The table lists the mean nearest-neighbour distance, effective hole mass and effective electron mass of 8 crystals that contain selenium, calculated with revPBE+D3 in SIESTA.

| crystal | structure | mean nearest-neighbour distance (Å) | hole mass (mₑ) | electron mass (mₑ) |
|---|---|---|---|---|
| ZnBe2CdSe4 | Cm | 2.29 | 0.4 | 0.176 |
| ZnBe2CdTeSe3 | Cm | 2.33 | 0.3 | 0.176 |
| Zn6Te2SeS3 | P31m | 2.38 | 0.3 | 0.172 |
| ZnBe2CdTe3Se | Cm | 2.41 | 0.3 | 0.191 |
| Mg3Cd4HgSe8 | Pm | 2.59 | 0.3 | 0.120 |
| MgZn2Te2Se | P3m1 | 2.61 | 0.3 | 0.116 |
| MgCd2Te2Se | P3m1 | 2.70 | 0.3 | 0.101 |
| Bi2Sb2Se3S3 | R3m | 2.82 | 0.2 | 0.196 |

Crystals with a larger mean nearest-neighbour distance tend to have a smaller effective hole mass. The mean nearest-neighbour distance ranges from 2.29 Å for ZnBe2CdSe4 to 2.82 Å for Bi2Sb2Se3S3.

These results do not establish that every crystal listed can be synthesised. Some of the crystals are known only from calculations.